The table lists density of states near the Fermi level and mean nearest-neighbour distance for 7 elemental crystals. All values were calculated with PBEsol in VASP.

```
crystal  structure  DOS within 0.2 eV of the Fermi level (states/eV per atom)  mean nearest-neighbour distance (Å)
In           I-43d                                                       0.50                               3.1617
S            Pm-3m                                                       0.44                               2.5410
Zn            R-3m                                                       0.31                               2.6778
Pr             fcc                                                       6.24                               3.1776
Zr            Ibam                                                       1.05                               2.9744
Ta           Pm-3n                                                       1.04                               2.7049
Ga           I-43d                                                       0.40                               2.7891
```

As a rule, the entries with a higher density of states near the Fermi level are also those with a larger mean nearest-neighbour distance. Compare S with Zn. S has the higher density of states near the Fermi level, 0.44 states/eV per atom against 0.31 states/eV per atom, and still its mean nearest-neighbour distance of 2.5410 Å is smaller than the 2.6778 Å of Zn. The density of states near the Fermi level is highest for Pr and lowest for Zn, at 6.24 states/eV per atom and 0.31 states/eV per atom respectively.